I calculated the mean nearest-neighbour distance, formation energy, effective electron mass and band gap of 7 crystals of space group P3m1 that contain sulfur with PBE+D3(BJ). The program used was GPAW 26.7.0. The results are collected in the table.

```
crystal	mean nearest-neighbour distance (Å)	formation energy (eV/atom)	electron mass (mₑ)	band gap (eV)
Hf2Sn3Se5S5	2.6224	-0.89	0.47	0.457
Hf3SnSe5S3	2.6169	-1.23	0.50	0.496
ZrHf3Se4S4	2.5843	-1.52	0.50	0.482
ZrHf2Se2S4	2.5736	-1.58	0.51	0.424
Hf3Se2S4	2.5693	-1.58	0.54	0.491
ZrSn2Se2S4	2.6037	-0.84	0.54	0.512
Mo4SeS7	2.4104	-0.97	0.65	0.595
```

The band gap ranges from 0.424 eV for ZrHf2Se2S4 to 0.595 eV for Mo4SeS7. The effective electron mass and the band gap seem to rise together. There may be exceptions to this. One exception can be seen when ZrHf2Se2S4 is compared with Hf3SnSe5S3. ZrHf2Se2S4 has the larger effective electron mass, 0.51 mₑ against 0.50 mₑ. But its band gap is smaller, 0.424 eV against 0.496 eV. The band gaps here come from PBE+D3(BJ). Such band gaps are usually smaller than the measured ones.